Computed band gaps of selected crystals of three elements

This table lists the band gaps of 9 crystals of three elements, calculated with rSCAN in GPAW. All calculations start from structures previously relaxed with PBE. Mean atomic masses are derived from the formulas and do not depend on the calculations.

| crystal | structure | mean atomic mass (u) | band gap (eV) |
|---|---|---|---|
| AlBN2 | R3m | 16.5 | 3.755 |
| Al2GaN3 | P3m1 | 27.6 | 3.408 |
| ZrTi3O8 | C222 | 30.2 | 2.618 |
| AlGa2P3 | Cmc2_1 | 43.2 | 1.923 |
| TaVC2 | P-6m2 | 64.0 | 0.000 |
| K2IBr | P4/mmm | 71.2 | 3.716 |
| SrZn2Ga2 | P4/nmm | 71.6 | 0.000 |
| TaNbC2 | P-6m2 | 74.5 | 0.000 |
| In3SbAs2 | Imm2 | 102.7 | 0.000 |

K2IBr and SrZn2Ga2 have nearly the same mean atomic mass (71.2 u and 71.6 u) but clearly different values of the band gap (3.716 eV and 0.000 eV). The mean atomic mass and the band gap broadly move in opposite directions: where the mean atomic mass is higher, the band gap is usually smaller. One case that departs from this is K2IBr, whose mean atomic mass of 71.2 u exceeds the 30.2 u of ZrTi3O8, while its band gap of 3.716 eV is larger than the 2.618 eV of ZrTi3O8. Separating the 3 crystals that contain aluminium from the others gives mean values of the band gap of 3.029 eV and 1.056 eV, respectively.